A survey of elastic constant C11, formation energy, elastic constant C44 and elastic constant C12 in crystals that contain vanadium

Using MACE with MACE-MPA-0, the elastic constant C11, formation energy, elastic constant C44 and elastic constant C12 were calculated for 10 crystals that contain vanadium, and the results are gathered in the table.

```
crystal	structure	C11 (GPa)	formation energy (eV/atom)	C44 (GPa)	C12 (GPa)
TiVMo2N4	P3m1	582.45	-0.834	155.5	234.9
TiVC2	P4/mmm	570.48	-0.708	156.7	240.0
VCrMo2N4	P-6m2	623.73	-0.564	166.8	270.8
CsV2P2	I4/mmm	54.07	-0.539	39.6	31.9
VAlFe2	Heusler	365.00	-0.419	146.3	148.9
VCo4Si10	I4/mmm	236.94	-0.386	94.8	87.9
VNiSi	half-Heusler	228.79	-0.330	73.8	136.9
Hf3V2Al3	P6_3/mcm	200.66	-0.284	44.2	141.3
VMoSe2	P-3m1	78.91	-0.192	131.6	55.0
NbVSiC	P4/mmm	379.50	-0.049	35.0	261.5
```

Looking down the table, the crystals with a higher elastic constant C44 mostly show a lower formation energy. Not every crystal follows this pattern. Compare VMoSe2 and CsV2P2, whose elastic constant C44 values are 131.6 GPa and 39.6 GPa, respectively. Although the elastic constant C44 of VMoSe2 is higher, its formation energy (-0.192 eV/atom) is higher than that of CsV2P2 (-0.539 eV/atom). At one end of the range sits NbVSiC, with a formation energy of -0.049 eV/atom. At the other end is TiVMo2N4, with -0.834 eV/atom.